# Computed density and formation energy of crystals that contain nitrogen

This table gives the density and formation energy of 14 crystals that contain nitrogen. Every value was computed with PET-MAD-S 1.6 using UPET.

```
crystal    structure  density (g/cm³)  formation energy (eV/atom)
HfTaN2      P6_3/mmc            14.51                      −1.559
Hf2NbVN4         P-1            10.66                      −1.574
TaNb2N3        P-6m2            10.41                      −1.366
Zr2HfN3       P2_1/m             9.30                      −1.964
ZrNbCN           R3m             7.38                      −1.263
Zr2Nb2CN        P4mm             7.16                      −0.732
Ti2Nb2C3N     I4/mmm             6.46                      −1.098
MgAgN           Pnma             6.11                      −0.045
Sn3N4         P6_3/m             5.84                       0.198
Y3ScGa2N6       Pmmm             5.80                      −1.251
AlGa2N3       P6_3mc             5.22                      −0.997
B5P3N2          Imm2             3.15                      −0.410
Al5C3N        P6_3mc             3.01                      −0.502
Al7P3N4          R3m             2.84                      −0.912
```

HfTaN2 has the highest density in the table, at 14.51 g/cm³, and Al7P3N4 the lowest, at 2.84 g/cm³. Crystals with a higher density mostly have a lower formation energy, though there are exceptions. Consider Sn3N4 and Al7P3N4. Although the density of Sn3N4 is higher (5.84 g/cm³ against 2.84 g/cm³), its formation energy is higher: 0.198 eV/atom against −0.912 eV/atom.